### Calculated mean nearest-neighbour distance and surface energy of films that contain cobalt

Calculated values of mean nearest-neighbour distance and surface energy are given for 12 films that contain cobalt. All calculations were carried out in MACE at the MACE-MPA-0 level.

| crystal | crystal structure | film | mean nearest-neighbour distance (Å) | surface energy (J/m²) |
|---|---|---|---|---|
| CoAg(11-20) | R-3m | 9.5 Å | 2.51 | 0.91 |
| MnCoNi2(110) | F-43m | 4.0 Å | 2.37 | 1.60 |
| CoNiSi4(100) | P4/nmm | 3.8 Å | 2.30 | 1.45 |
| AlCoNi(110) | half-Heusler | 3.9 Å | 2.32 | 1.41 |
| VCoCu(100) | I4mm | 4.5 Å | 2.37 | 2.27 |
| TiMnCo2(110) | Heusler | 8.3 Å | 2.46 | 1.97 |
| MnCoSi(100) | Pnma | 8.4 Å | 2.31 | 2.26 |
| Al5CoNi(010) | Cm | 5.6 Å | 2.40 | 1.18 |
| FeCoNi(100) | I4mm | 6.1 Å | 2.42 | 2.46 |
| CoIr2(0001) | CdI2 type | 19.1 Å | 2.59 | 1.93 |
| CoRh(11-20) | R-3m | 3.9 Å | 2.48 | 2.25 |
| FeCo(010) | Cmme | 8.1 Å | 2.43 | 2.33 |

For the crystals listed here, the surface energy and the mean nearest-neighbour distance appear to be unrelated. The smallest mean nearest-neighbour distance was calculated for CoNiSi4(100), 2.30 Å, whereas CoIr2(0001) reaches the largest mean nearest-neighbour distance in the set, 2.59 Å.